The table lists the change in volume per atom and distance to the site's neighbours of 6 point defects in crystals that contain silicon, calculated with optB88-vdW in VASP 6.6.1.

```
crystal      crystal structure                      defect  change in volume (%)  mean distance to neighbours (Å)
Si3Ge6SnPb2               P31m  Sb-doped, cell of 36 atoms                  -0.3                           2.6752
NiPt4Si5                  P3m1                      20% Al                   0.2                           2.5397
SiGe               zinc blende  Ga-doped, cell of 32 atoms                   0.5                           2.4561
Hf3Si2                  P4/mbm                    16.7% Zr                   0.6                           2.7899
HfNi2Si2                I4/mmm                      25% Cu                   1.2                           2.3169
SiGe4Sn                   P3m1  Bi-doped, cell of 24 atoms                   3.5                           2.8210
```

Across these crystals, the distance to the site's neighbours varies without a clear dependence on the change in volume per atom. No crystal in the table exceeds the distance to the site's neighbours of Bi-doped SiGe4Sn, 2.8210 Å, and none falls below that of HfNi2Si2 with 25% Cu, 2.3169 Å.